# The density, Young's modulus and minimum optical phonon frequency of crystals of space group C2/m

Calculations with EAM in LAMMPS 22 Jul 2025 supplied the density, Young's modulus and minimum optical phonon frequency of the 12 crystals of space group C2/m shown in the table.

| crystal | density (g/cm³) | Young's modulus (GPa) | min. optical phonon at Γ (cm⁻¹) |
|---|---|---|---|
| W4Mo3 | 15.295 | 366.77 | 135.20 |
| Ti3Mo5 | 7.950 | 223.59 | 119.86 |
| Ni5Pt | 12.068 | 205.53 | 113.20 |
| Fe7Co | 8.017 | 204.07 | 81.16 |
| Fe7Ni | 8.121 | 203.50 | 63.15 |
| Ni7Pd | 9.367 | 195.78 | 116.71 |
| Fe3Ni8Pt | 10.287 | 177.85 | 88.85 |
| CoNi2Pt3 | 16.538 | 167.61 | 83.98 |
| Co2Cu | 8.847 | 163.76 | 121.43 |
| CoNi2Pd | 9.675 | 153.39 | 115.05 |
| NiCu7 | 8.880 | 142.43 | 106.32 |
| Al6Ag | 3.839 | 71.46 | 100.75 |

Of all entries, the highest Young's modulus belongs to W4Mo3 (366.77 GPa) and the lowest Young's modulus to Al6Ag (71.46 GPa). No consistent trend connects the minimum optical phonon frequency with the Young's modulus in this table.